**Summary of formation energy and maximum atomic spin moment for crystals of space group R3m that contain oxygen**

The following table summarises formation energy and maximum atomic spin moment for 14 crystals of space group R3m that contain oxygen. The values were computed in SIESTA at the PBE level.

```
crystal,formation energy (eV/atom),max. spin moment of an atom (μB)
GaInFeO4,-1.5539,3.69
LuMnCoO4,-2.0756,3.66
MgCoO2,-1.7066,2.56
NaTi4BiO8,-2.4431,0.56
MgMnO2,-2.0726,4.59
LuFeCoO4,-1.9007,3.92
NaFe4BiO8,-1.2091,3.74
V3MnAg2O8,-1.7377,4.46
MnInO3,-1.6470,3.70
Mn2BiPO6,-1.5529,3.87
NaLiMgMn3O8,-2.0831,2.83
Li2V3MnO8,-2.3001,4.26
Zn4CuO5,-1.2221,0.00
FeAsO3,-1.0890,4.04
```

Of the crystals listed, MgMnO2 has the largest maximum atomic spin moment, at 4.59 μB, and Zn4CuO5 the smallest, at 0.00 μB. No consistent tendency linking the maximum atomic spin moment to the formation energy is observed in the table. Averaged over the 7 crystals that contain manganese, the maximum atomic spin moment is 3.91 μB. For the remaining crystals the average is 2.64 μB.